The following table holds calculated values of the net spin moment per atom and lattice parameter a for 6 crystals of space group P-3m1. The calculations were done with rVV10 in the unnamed code.

| crystal | net moment per atom (μB) | a (Å) |
|---|---|---|
| TiVS4 | 0.158 | 3.366 |
| HfVS4 | 0.168 | 3.510 |
| ZrVS4 | 0.169 | 3.529 |
| VSnS4 | 0.167 | 3.551 |
| HfVSe2S2 | 0.187 | 3.577 |
| HfVSe4 | 0.180 | 3.653 |

The net spin moment per atom and the lattice parameter a broadly rise together: the crystals with a larger net spin moment per atom mostly have a larger lattice parameter a. An exception is seen with HfVS4 and VSnS4: HfVS4 has the larger net spin moment per atom (0.168 μB against 0.167 μB), yet its lattice parameter a (3.510 Å) is smaller than that of VSnS4 (3.551 Å). The net spin moment per atom ranges from 0.158 μB for TiVS4 to 0.187 μB for HfVSe2S2.